Listed: formation energy and density of states near the Fermi level of 17 crystals of space group Pmm2, computed with PBEsol in VASP. The mean atomic mass column is fixed by composition and is not a result of the calculations.

| crystal | formation energy (eV/atom) | DOS within 0.2 eV of the Fermi level (states/eV per atom) | mean atomic mass (u) |
|---|---|---|---|
| TiNbSi2 | -0.5240 | 0.6 | 49.24 |
| Li2TiTa | 0.3400 | 0.7 | 60.67 |
| TaV2MoSi4 | -0.3503 | 0.6 | 61.39 |
| Nb2RuWC4 | -0.0979 | 0.4 | 64.85 |
| MnCoNiPd | 0.0361 | 0.9 | 69.75 |
| TiNbAl2Rh4 | -0.6263 | 0.7 | 75.80 |
| TiAlAg6 | -0.0105 | 0.5 | 90.26 |
| CoPdSbAs | -0.2832 | 0.6 | 90.51 |
| Zr3Zn2Ag3 | -0.0245 | 0.6 | 91.01 |
| In3Ni3Sn2 | 0.0314 | 0.4 | 94.74 |
| Cu4Ag3Pt | 0.0335 | 0.2 | 96.61 |
| MnFeCo2Pt4 | -0.1815 | 0.9 | 126.12 |
| Si2Sn3Pb3 | 0.2586 | 0.2 | 129.24 |
| Cu3Sn2Bi3 | 0.1805 | 0.4 | 131.87 |
| LaPt2GeAs | -0.9738 | 0.5 | 135.32 |
| Re3Mo | 0.1298 | 1.0 | 163.65 |
| AgAuPt2 | -0.0044 | 0.5 | 173.75 |

No clear relation between the formation energy and the mean atomic mass is seen in this table. The mean formation energy is -0.4161 eV/atom for the 3 crystals that contain niobium and -0.0585 eV/atom for all others. The highest formation energy is found for Li2TiTa (0.3400 eV/atom), the lowest for LaPt2GeAs (-0.9738 eV/atom). Whether each of these crystals can be made is not shown by such calculations, and some are known only on paper.